The table lists the band gap on the k-point mesh, volume per atom, formation energy and net spin moment per atom of 11 crystals of four elements, calculated with PBE+U in VASP. A gap below 0.1 eV counts as zero.

| crystal | gap on the k-point mesh (eV) | volume per atom (Å³) | formation energy (eV/atom) | net moment per atom (μB) |
|---|---|---|---|---|
| MnAlGaO4 (Imma) | 0.94 | 10.67 | -2.53 | 0.00 |
| TiCdFe2O6 (R3) | 2.31 | 11.23 | -2.16 | 0.00 |
| Mn4CoHgO8 (F-43m) | 0.00 | 12.05 | -1.65 | 0.93 |
| CrCo3Bi4O12 (R3) | 0.00 | 12.76 | -1.54 | 0.15 |
| Sr4VMnO8 (Cmmm) | 1.01 | 13.84 | -2.88 | 0.00 |
| LiTi2MnF10 (Fdd2) | 0.00 | 14.24 | -3.51 | 0.29 |
| CsMnSn3O8 (Pc) | 0.78 | 14.26 | -2.06 | 0.31 |
| Na2CoGe2O6 (Fdd2) | 1.99 | 14.52 | -2.01 | 0.27 |
| RbEu2Nb3O10 (P4/mmm) | 0.00 | 15.40 | -3.14 | 0.87 |
| Ca2VTl3O6 (Fddd) | 1.67 | 15.58 | -2.08 | 0.00 |
| BaGd2FeSe5 (I4/mcm) | 0.00 | 25.65 | -1.76 | 2.00 |

Where the net spin moment per atom is larger, the band gap on the k-point mesh is usually smaller. CsMnSn3O8 has a larger net spin moment per atom than CrCo3Bi4O12 (0.31 μB against 0.15 μB). Its band gap on the k-point mesh, at 0.78 eV, is nevertheless larger than the 0.00 eV of CrCo3Bi4O12.